This table gathers 10 crystals of space group P4/mmm that contain phosphorus and gives the bulk modulus, longitudinal speed of sound, mean nearest-neighbour distance and formation energy of each, as PET-OMAD-S predicts them in UPET 0.3.1.

<table>
<tr><th>crystal</th><th>bulk modulus (GPa)</th><th>longitudinal speed of sound (km/s)</th><th>mean nearest-neighbour distance (Å)</th><th>formation energy (eV/atom)</th></tr>
<tr><td>Ca6AsPCl6</td><td>43.37</td><td>5.6</td><td>2.81</td><td>−2.0581</td></tr>
<tr><td>Ca6SbPCl6</td><td>38.59</td><td>5.2</td><td>2.82</td><td>−1.9783</td></tr>
<tr><td>Ca6BiPCl6</td><td>37.67</td><td>4.8</td><td>2.83</td><td>−1.9317</td></tr>
<tr><td>Sc5GaP6</td><td>95.13</td><td>6.5</td><td>2.61</td><td>−1.2569</td></tr>
<tr><td>Cs2AuPCl6</td><td>29.64</td><td>3.3</td><td>2.65</td><td>−1.0894</td></tr>
<tr><td>CaMg2PN</td><td>81.85</td><td>7.9</td><td>2.31</td><td>−0.8839</td></tr>
<tr><td>AlPt5P</td><td>230.65</td><td>4.5</td><td>2.52</td><td>−0.6387</td></tr>
<tr><td>Na2Mg3P2S</td><td>52.48</td><td>6.3</td><td>2.61</td><td>−0.5811</td></tr>
<tr><td>InPt5P</td><td>218.83</td><td>4.2</td><td>2.53</td><td>−0.4574</td></tr>
<tr><td>Al2AsP</td><td>93.21</td><td>6.0</td><td>2.57</td><td>−0.2800</td></tr>
</table>

The table shows an opposing tendency: a larger mean nearest-neighbour distance usually goes with a lower bulk modulus. With a mean nearest-neighbour distance of 2.82 Å, Ca6SbPCl6 outranks Cs2AuPCl6 at 2.65 Å. Its bulk modulus, however, comes out higher: 38.59 GPa for Ca6SbPCl6 against 29.64 GPa for Cs2AuPCl6.

AlPt5P has the highest bulk modulus in the table, 230.65 GPa, while Cs2AuPCl6 has the lowest, 29.64 GPa. The mean bulk modulus reaches 37.32 GPa in the 4 crystals that contain chlorine and 128.69 GPa in the remaining crystals. Swapping one element for its heavier neighbour in the same group lowers the bulk modulus each time: Ca6AsPCl6 43.37 GPa, Ca6SbPCl6 38.59 GPa, Ca6BiPCl6 37.67 GPa.